## Results for crystals that contain palladium: mean nearest-neighbour distance and density of states near the Fermi level

For 6 crystals that contain palladium we compute the mean nearest-neighbour distance and density of states near the Fermi level with PBE in GPAW 26.7.0. The table gives the values. We take the mean atomic mass directly from the formula, not from the calculations.

```
crystal            mean atomic mass (u)  mean nearest-neighbour distance (Å)  DOS within 0.2 eV of the Fermi level (states/eV per atom)
CoPd3Si4 (P4mm)                    61.3                                2.424                                                       0.25
Pd4Si3Ge2 (Amm2)                   72.8                                2.497                                                       0.36
PdTe2 (CdI2 type)                 120.5                                2.729                                                       0.50
Ti2Pd (I4/mmm)                     67.4                                2.749                                                       0.66
Pd2Pt (Immm)                      136.0                                2.786                                                       2.08
Y4InPd4Bi (P4/m)                  110.5                                2.876                                                       0.64
```

- In most cases a higher density of states near the Fermi level comes with a larger mean nearest-neighbour distance.
- A case that does not fit is the comparison of Ti2Pd (density of states near the Fermi level 0.66 states/eV per atom, mean nearest-neighbour distance 2.749 Å) with Y4InPd4Bi (density of states near the Fermi level 0.64 states/eV per atom, mean nearest-neighbour distance 2.876 Å), where the higher density of states near the Fermi level is accompanied by a smaller mean nearest-neighbour distance.
- Among the crystals, Y4InPd4Bi reaches the largest mean nearest-neighbour distance with 2.876 Å, while CoPd3Si4 shows the smallest mean nearest-neighbour distance with 2.424 Å.